Table of minimum optical phonon frequency, Debye temperature and shear modulus for crystals of space group P3m1

I used UPET with PET-OMAD-S to calculate the minimum optical phonon frequency, Debye temperature and shear modulus of 10 crystals of space group P3m1. The table collects the results.

| crystal | min. optical phonon at Γ (cm⁻¹) | elastic Debye temperature (K) | shear modulus (GPa) |
|---|---|---|---|
| ZrTaWC3 | 100 | 541.29 | 162.7 |
| Ti2NbCN2 | 154 | 772.96 | 161.3 |
| HfTaV2N4 | 51 | 582.28 | 155.7 |
| TiTaCN | 162 | 593.14 | 154.9 |
| Si7Ge | 66 | 508.39 | 48.4 |
| AlWPC | 123 | 341.18 | 43.9 |
| TiAlCu | 101 | 341.75 | 32.7 |
| HgGeAsN | 48 | 241.77 | 29.3 |
| InCuAu2Sn | 51 | 137.72 | 14.2 |
| GaAgTeSe | 59 | 162.31 | 13.2 |

- Of the crystals listed, Ti2NbCN2 has the highest Debye temperature (772.96 K) and InCuAu2Sn the lowest Debye temperature (137.72 K).
- Crystals with a higher shear modulus mostly have a higher Debye temperature as well.
- I note ZrTaWC3 and TiTaCN as one departure from the rule. The shear modulus of ZrTaWC3 (162.7 GPa) is higher than that of TiTaCN (154.9 GPa), and still its Debye temperature, 541.29 K, is lower than 593.14 K.
- Averaged over the 4 crystals that contain carbon, the Debye temperature is 562.14 K. For the rest it is 329.04 K.